**Worked example with films with (001) faces: ionisation energy, electron affinity and band gap**

The table below lists the ionisation energy, electron affinity and band gap of 7 films with (001) faces, all calculated with optB86b-vdW in VASP 6.6.1. The structures used here were relaxed beforehand with a different method, r2SCAN.

| crystal | crystal structure | film | ionisation energy (eV) | electron affinity (eV) | band gap (eV) |
|---|---|---|---|---|---|
| BaO2(001) | I4/mmm | 13.5 Å | 4.6 | 2.16 | 2.4 |
| PbF2(001) | P4_12_12 | 10.0 Å | 6.5 | 2.52 | 4.0 |
| TiO2(001) | Pnma | 18.0 Å | 6.8 | 4.18 | 2.6 |
| Ta2O5(001) | C2/c | 8.0 Å | 8.5 | 5.47 | 3.0 |
| SrWO4(001) | I4_1/a | 11.8 Å | 7.3 | 3.07 | 4.3 |
| BiVO4(001) | I4_1/a | 5.8 Å | 7.4 | 4.77 | 2.6 |
| TaInO4(001) | P2/c | 10.3 Å | 6.9 | 4.15 | 2.8 |

One trend stands out: when the ionisation energy is higher, the electron affinity is in most cases larger too. Looking closely, SrWO4(001) and TiO2(001) do not fit the pattern. The ionisation energy is 7.3 eV for SrWO4(001) and 6.8 eV for TiO2(001), while the electron affinity is 3.07 eV for SrWO4(001) and 4.18 eV for TiO2(001), so the electron affinity of SrWO4(001) is smaller. Look at SrWO4(001) next to BiVO4(001). Both have about the same ionisation energy (7.3 eV against 7.4 eV), but the electron affinity is 3.07 eV for SrWO4(001) and 4.77 eV for BiVO4(001). Among these crystals, Ta2O5(001) has the largest electron affinity (5.47 eV). The smallest value, 2.16 eV, is found for BaO2(001).